### Point defects in crystals that contain arsenic and their maximum atomic spin moment and density of states near the Fermi level

The table below lists maximum atomic spin moment and density of states near the Fermi level for 9 point defects in crystals that contain arsenic. All values are calculated, using PBE in VASP.

| crystal | crystal structure | defect | max. spin moment of an atom (μB) | DOS within 0.4 eV of the Fermi level (states/eV per atom) |
|---|---|---|---|---|
| CoAs | Pnma | Ga-doped, cell of 32 atoms | 0.2 | 0.539 |
| KMn2As2 | I4/mmm | Co-doped, cell of 25 atoms | 3.2 | 0.562 |
| Ca3VAs2C | P-6m2 | As vacancy, cell of 27 atoms | 2.0 | 0.603 |
| MnCuAs | Pnma | Pt-doped, cell of 24 atoms | 3.6 | 0.607 |
| CaCo2As2 | I4/mmm | Co vacancy, cell of 24 atoms | 0.7 | 0.682 |
| Mn2As | P4/nmm | Si-doped, cell of 24 atoms | 3.1 | 0.689 |
| FeMoAs2 | Pmn2_1 | 25% W | 2.0 | 0.691 |
| BaCo2As2 | I4/mmm | 25% Zn | 0.7 | 0.780 |
| Fe4AsP | P4mm | 25% Zn | 2.2 | 0.972 |

There is no clear trend between maximum atomic spin moment and density of states near the Fermi level in these crystals. The mean maximum atomic spin moment is 0.5 μB for the 3 crystals that contain cobalt. For all others it is 2.7 μB. Ga-doped CoAs has the smallest maximum atomic spin moment here, 0.2 μB. At the other end is Pt-doped MnCuAs, with 3.6 μB.